**Calculated distance to the site's neighbours, maximum gap near the Fermi level and change in volume per atom for point defects in crystals that contain tellurium**

Using VASP and rev-vdW-DF2, I worked out the distance to the site's neighbours, maximum gap near the Fermi level and change in volume per atom of 9 point defects in crystals that contain tellurium. The results are gathered in the table.

```
crystal	crystal structure	defect	mean distance to neighbours (Å)	max. gap near the Fermi level (eV)	change in volume (%)
IrTe6I3	R-3c	Pt-doped, cell of 40 atoms	2.734	0.7	-0.07
Sc2Ge2Te5	P-3m1	Ca-doped, cell of 36 atoms	3.092	0.7	0.85
MoTe2	P6_3/mmc	W-doped, +1% biaxial strain in the (0001) plane, cell of 24 atoms	2.741	0.7	0.02
WMoTe4	P-3m1	Cl-doped, cell of 36 atoms	2.495	0.5	-0.93
GeBi2Te4	R-3m	Pb-doped, cell of 28 atoms	3.213	0.5	-0.73
Ga2TeSe	R3m	Cl-doped, −1.2% biaxial strain in the (0001) plane, cell of 28 atoms	2.619	0.5	-0.24
Ge3SnTeSe3	Pm	8.33% P	2.450	0.3	-1.80
WMo3Te8	P-6m2	Sb-doped, cell of 36 atoms	2.749	0.3	-0.78
W2TeSe2S	P3m1	12.5% P	2.392	0.3	-1.03
```

- Ca-doped Sc2Ge2Te5 has the largest change in volume per atom here (0.85 %), while Ge3SnTeSe3 with 8.33% P sits at the other end with -1.80 %.
- The change in volume per atom and the maximum gap near the Fermi level largely move in step: the larger the one, the larger the other, as a rule.
- The tendency does not hold for Sb-doped WMo3Te8 compared with Cl-doped WMoTe4. Although the change in volume per atom of Sb-doped WMo3Te8 is larger (-0.78 % against -0.93 %), its maximum gap near the Fermi level, 0.3 eV, is smaller than the 0.5 eV of Cl-doped WMoTe4.
- The 3 crystals that contain selenium have a mean change in volume per atom of -1.02 %, the others one of -0.27 %.